**Isotopically pure lattice thermal conductivity at 300 K and density of crystals of space group R3m**

In this experiment 15 crystals of space group R3m were calculated with PET-MAD-S 1.6+D3(BJ) in UPET, and their isotopically pure lattice thermal conductivity at 300 K and density are set out below.

```
crystal,"lattice thermal conductivity at 300 K, single isotopes (W/(m K))",density (g/cm³)
WTeS,21.82,8.941
Cd3Hg2Te5,1.22,6.596
Zn2CdHgTe4,2.08,6.341
Zn2CdHgSe4,1.08,6.196
Cd4HgTe3Se2,1.11,6.153
ZnCd4Te3Se2,3.22,5.714
Zn2CdHgS4,1.25,5.358
MgCd4Te3Se2,3.18,5.322
AlGa4As5,32.30,5.029
Mg2Cd3Te5,4.14,5.009
KNbO3,8.92,4.623
AlBAs2,84.09,4.324
MgTe,11.07,3.807
TiSiC2,179.13,3.596
SiC,445.90,3.251
```

The highest isotopically pure lattice thermal conductivity at 300 K belongs to SiC (445.90 W/(m K)) and the lowest to Zn2CdHgSe4 (1.08 W/(m K)). On the whole, the density is lower where the isotopically pure lattice thermal conductivity at 300 K is higher.

A departure from this is found for WTeS and Zn2CdHgS4. Although the isotopically pure lattice thermal conductivity at 300 K of WTeS is higher (21.82 W/(m K) versus 1.25 W/(m K)), its density is higher (8.941 g/cm³ versus 5.358 g/cm³). Averaged over the 8 crystals that contain cadmium, the isotopically pure lattice thermal conductivity at 300 K is 2.16 W/(m K), against 111.89 W/(m K) for the others.